**Effective electron mass, electron affinity, band gap and ionisation energy, computed for single layers**

Values of effective electron mass, electron affinity, band gap and ionisation energy for 19 single layers are given below. They were computed with VASP 6.6.1 using r2SCAN+rVV10. Input structures: relaxed with r2SCAN+D3(BJ).

\begin{tabular}{lrrrr}
\hline
crystal & electron mass (mₑ) & electron affinity (eV) & band gap (eV) & ionisation energy (eV) \\
\hline
W2SeS3 & 0.31 & 3.8 & 1.9 & 5.743 \\
Ga2SeS & 0.20 & 3.5 & 2.7 & 6.210 \\
PbF4 & 0.97 & 7.8 & 3.3 & 11.089 \\
InS & 0.25 & 4.3 & 2.3 & 6.646 \\
WMo3S8 & 0.41 & 4.3 & 1.8 & 6.096 \\
Ge3Sb2O9 & 5.75 & 2.0 & 4.7 & 6.661 \\
In2TeSe & 0.19 & 4.1 & 1.8 & 5.910 \\
SbPO4 & 2.15 & 2.0 & 5.0 & 6.985 \\
AgSbP2Se6 & 0.52 & 4.0 & 1.6 & 5.609 \\
PtSn2S6 & 0.75 & 4.9 & 1.7 & 6.632 \\
Hf2Sn2Se5S3 & 0.64 & 5.2 & 1.2 & 6.359 \\
MgZnI4 & 0.39 & 4.1 & 2.5 & 6.563 \\
LuBiS2O & 0.13 & 3.9 & 1.0 & 4.918 \\
WSeS & 0.31 & 3.8 & 1.8 & 5.598 \\
Hf2Se3S & 0.37 & 5.0 & 1.0 & 6.032 \\
AgBiCl2O & 0.47 & 3.6 & 1.3 & 4.982 \\
CrGeTe3 & 0.34 & 4.5 & 0.7 & 5.156 \\
WMoS4 & 0.38 & 4.2 & 1.9 & 6.055 \\
WS2 & 0.30 & 4.0 & 2.0 & 5.923 \\
\hline
\end{tabular}

Ionisation energy: maximum 11.089 eV for PbF4, minimum 4.918 eV for LuBiS2O. In most cases, the larger the band gap, the higher the ionisation energy. W2SeS3 departs from the tendency relative to Hf2Sn2Se5S3: band gap 1.9 eV against 1.2 eV, ionisation energy 5.743 eV against 6.359 eV. Its ionisation energy is thus lower although its band gap is larger.